### Density, minimum direct gap and volume per atom of crystals of four elements

The table lists density, minimum direct gap and volume per atom for 8 crystals of four elements, calculated with PBEsol in VASP. Mean atomic masses follow from the formulas, not from the calculations.

```
crystal             density (g/cm³)  minimum direct gap (eV)  mean atomic mass (u)  volume per atom (Å³)
Zr2HfTiO8 (P-42m)              6.95                    3.408                    45                  10.7
Zn4CdSe3S2 (R3m)               5.05                    1.192                    67                  22.2
K2CaZnF6 (P4/mmm)              3.22                    5.670                    30                  15.3
MgPb4TeSe4 (R3m)               7.74                    0.251                   130                  27.8
Y2GaInO6 (P-3m1)               5.45                    1.260                    46                  14.0
KBi4IO6 (P6/mmm)               6.01                    1.977                    91                  25.3
MgZrAl2O6 (R32)                4.69                    3.755                    27                   9.4
Mg2ZnCdTe4 (P-42m)             4.75                    1.481                    92                  32.2
```

The minimum direct gap ranges from 0.251 eV for MgPb4TeSe4 to 5.670 eV for K2CaZnF6. In most cases a crystal with a larger minimum direct gap has a lower mean atomic mass. The trend does not hold for KBi4IO6 and Y2GaInO6. KBi4IO6 has the larger minimum direct gap, 1.977 eV against 1.260 eV, but its mean atomic mass is higher, 91 u against 46 u.